Below are the density, volume per atom and effective electron mass of 6 crystals of space group R32. All values come from r2SCAN calculations run in VASP.

| crystal | density (g/cm³) | volume per atom (Å³) | electron mass (mₑ) |
|---|---|---|---|
| Sc2PbB2Se7 | 3.53 | 34.204 | 2.26 |
| KLiBi2O6 | 6.80 | 13.676 | 1.01 |
| BaSc2TiO6 | 4.66 | 13.222 | 1.13 |
| SrAl2SnO6 | 5.69 | 10.405 | 0.32 |
| LaAl2AsO6 | 5.81 | 10.401 | 0.33 |
| MgGeO3 | 5.01 | 9.601 | 0.33 |

Sc2PbB2Se7 has the largest effective electron mass, 2.26 mₑ, while SrAl2SnO6 has the smallest, 0.32 mₑ. A larger effective electron mass is, as a rule, accompanied by a larger volume per atom. The tendency does not hold for MgGeO3 and SrAl2SnO6. Although the effective electron mass of MgGeO3, 0.33 mₑ, is larger than that of SrAl2SnO6, 0.32 mₑ, its volume per atom of 9.601 Å³ is smaller than the 10.405 Å³ of SrAl2SnO6.